# Calculated elastic constant C11, elastic constant C44, elastic constant C12 and Young's modulus of crystals of two elements

For each of the 12 crystals of two elements below, the elastic constant C11, elastic constant C44, elastic constant C12 and Young's modulus were calculated with optB88-vdW, using VASP 6.6.1.

| crystal | structure | C11 (GPa) | C44 (GPa) | C12 (GPa) | Young's modulus (GPa) |
|---|---|---|---|---|---|
| ScCd | CsCl type | 91.7 | 57.15 | 62.18 | 86.82 |
| YGa3 | Cu3Au type | 113.8 | 35.35 | 43.36 | 90.02 |
| LaBi | rock salt | 124.7 | 16.73 | 12.52 | 70.48 |
| Zn3Pt | P-6m2 | 131.7 | 29.35 | 79.56 | 79.73 |
| ScBi | rock salt | 139.6 | 22.24 | 20.91 | 84.55 |
| Fe3As | Cu3Au type | 152.0 | 67.60 | 111.22 | 113.09 |
| HfC | zinc blende | 174.8 | 58.42 | 154.39 | 83.93 |
| FeRh | CsCl type | 260.4 | 104.19 | 174.91 | 195.31 |
| TaC | zinc blende | 326.3 | 86.60 | 175.26 | 219.39 |
| NbMo2 | I4/mmm | 409.2 | 79.16 | 148.16 | 252.54 |
| Co3W | Cu3Au type | 423.9 | 186.76 | 205.42 | 382.79 |
| SiC | wurtzite | 497.0 | 154.17 | 97.77 | 435.61 |

Crystals with a higher elastic constant C12 generally have a higher elastic constant C44 as well, though not without exception. Compare HfC and SiC: the elastic constant C12 is higher for HfC (154.39 GPa as opposed to 97.77 GPa), yet the elastic constant C44 of HfC is lower, at 58.42 GPa against 154.17 GPa.